r2SCAN+D4 calculations in the unnamed code gave the band gaps listed here for 9 crystals that contain cadmium. The structures used here came from an earlier relaxation with PBEsol. The mean atomic mass came from the formula, not from the calculations.

| crystal | structure | mean atomic mass (u) | band gap (eV) |
|---|---|---|---|
| Na3Li3CdBr8 | C2/m | 56.1 | 4.013 |
| Cd4Te3S | Pm | 108.1 | 0.883 |
| MgZnCd3O5 | Cm | 50.7 | 0.687 |
| Mg2Zn3CdO6 | P3m1 | 37.8 | 1.940 |
| MgCd4O5 | Cm | 55.4 | 0.551 |
| Cd8Te6SeS | Cm | 111.0 | 0.947 |
| MgZn2Cd2O5 | Cm | 46.0 | 0.928 |
| Cd4Te3Se | Pm | 113.9 | 1.012 |
| Cd4HgTe5 | I-4 | 128.8 | 0.907 |

In band gap, the table spanned 0.551 eV (MgCd4O5) to 4.013 eV (Na3Li3CdBr8). Sorting by mean atomic mass gave no clear order in band gap. Na3Li3CdBr8 and MgCd4O5 had nearly the same mean atomic mass (56.1 u and 55.4 u) but clearly different band gap: 4.013 eV against 0.551 eV.